For 6 crystals of three elements, the table gives the minimum direct gaps obtained from B3PW91 calculations in PySCF. Structures used here come from an earlier relaxation with PBEsol. The column of mean atomic mass needs no calculation, since it follows from the formula.

| crystal | minimum direct gap (eV) | mean atomic mass (u) |
|---|---|---|
| BaAgAs (P6_3/mmc) | 0.94 | 106.71 |
| GaAlAs2 (Pmc2_1) | 2.17 | 61.64 |
| KNa2As (Heusler) | 1.82 | 40.00 |
| TiSnO4 (Cmmm) | 3.50 | 38.43 |
| KNbO3 (Amm2) | 4.65 | 36.00 |
| KNbO3 (P4mm) | 4.09 | 36.00 |

Of all entries, KNbO3 (Amm2) shows the largest minimum direct gap and BaAgAs the smallest, with 4.65 eV and 0.94 eV respectively. Crystals with a larger minimum direct gap mostly have a lower mean atomic mass. With a minimum direct gap of 2.17 eV, GaAlAs2 exceeds KNa2As (1.82 eV) in this respect, yet the mean atomic mass of GaAlAs2, 61.64 u, is higher than that of KNa2As, 40.00 u. Of the entries, 3 contain oxygen, and their mean minimum direct gap is 4.08 eV, compared with 1.64 eV for the remaining crystals.